The shear modulus, density and lattice parameter b of crystals of space group Fmm2 that contain platinum

Using UPET with PET-OMat-S, the shear modulus, density and lattice parameter b were calculated for 11 crystals of space group Fmm2 that contain platinum, and the table below gives the values.

```
crystal,shear modulus (GPa),density (g/cm³),b (Å)
CoNi12PdPt2,71,11.092,10.205
PtRh7,79,13.276,8.858
MnFe4Ni8PdPt2,80,10.575,7.273
Li2Cd2Pd3Pt9,50,15.469,7.989
Fe2CoNi2Pt3,81,13.784,8.476
VPdPt,89,13.387,7.588
PtIr7,98,21.738,8.972
Rb2Pt3Se2S2,4,6.492,11.215
CoNi2PtB2,59,11.247,7.206
Fe2Co3Ni2Pt,79,10.637,8.252
Co7Pt,93,10.931,8.183
```

Within this set, the shear modulus and the lattice parameter b do not follow each other in any clear way. Of all the entries, Rb2Pt3Se2S2 reaches the largest lattice parameter b and CoNi2PtB2 the smallest lattice parameter b, at 11.215 Å and 7.206 Å respectively.